## Point defects in crystals that contain sulfur: maximum gap near the Fermi level and distance to the site's neighbours

The table below gathers 14 point defects in crystals that contain sulfur and gives their maximum gap near the Fermi level and distance to the site's neighbours, all calculated with rVV10 in the unnamed code.

```
crystal  crystal structure                                                             defect  max. gap near the Fermi level (eV)  mean distance to neighbours (Å)
ZrS3                P2_1/m  Br-doped, +2% biaxial strain in the (001) plane, cell of 32 atoms                               0.224                           2.7192
GeS                   Pnma                                                           6.25% Si                               0.488                           2.5495
SnS2                P6_3mc                                         Rh-doped, cell of 24 atoms                               0.532                           2.4257
Bi2S2O                Cmme                                          P-doped, cell of 30 atoms                               0.544                           2.8686
CdSn5S6                 Pm                                         Al-doped, cell of 24 atoms                               0.633                           2.3131
MoS2                   R3m                                          V-doped, cell of 36 atoms                               0.703                           2.3814
As2S3                 C2/m                                                           12.5% Sn                               0.710                           2.6762
GeS2              P4_2/nmc                                         Sn-doped, cell of 24 atoms                               0.715                           2.4385
Sb2S3                 Pnma                                         Cu-doped, cell of 40 atoms                               0.844                           2.4491
BiS2                  C2/m                                         Pb-doped, cell of 36 atoms                               0.895                           2.9706
HfS3                P2_1/m                                         Nb-doped, cell of 48 atoms                               0.901                           2.6028
HfS2             CdI2 type                                         Te-doped, cell of 27 atoms                               1.155                           2.6674
GaS                   R-3m                                                             25% Al                               1.276                           2.3834
SiS2                  Ibam                                         Ge-doped, cell of 48 atoms                               2.154                           2.2527
```

The distance to the site's neighbours spans a range from 2.2527 Å for Ge-doped SiS2 up to 2.9706 Å for Pb-doped BiS2. In this set of crystals, the distance to the site's neighbours does not appear to depend in any clear way on the maximum gap near the Fermi level.